Crystals of space group P4/nmm that contain oxygen: lattice parameter a and band gap

This section reports the lattice parameter a and band gap of 18 crystals of space group P4/nmm that contain oxygen. The values were computed at the PBE+D3(BJ) level using the unnamed plane-wave code.

```
crystal	a (Å)	band gap (eV)
SrO	4.4195	3.194
ZnCdSn2O4	3.9486	1.013
MoSO	3.2186	0.000
PbSO	3.7290	0.000
NaHO	4.4402	3.462
GeSO	3.3455	0.000
ZnO	3.9739	0.000
MgO	3.9770	1.828
SnSO	3.5522	0.000
ZnSnO2	3.8792	1.315
BaO	4.6575	3.496
ZnCuSn2O4	3.8478	0.000
LiLaTiO4	3.7532	2.418
MgZnSn2O4	3.8788	1.400
MgSnO2	3.8807	1.536
CdSnO2	4.0428	1.019
PtSO	3.5945	0.000
CuSnO2	3.8222	0.000
```

Where the lattice parameter a is larger, the band gap is mostly larger too. ZnO and LiLaTiO4 run against this tendency. ZnO has the larger lattice parameter a (3.9739 Å against 3.7532 Å), yet its band gap is smaller (0.000 eV against 2.418 eV).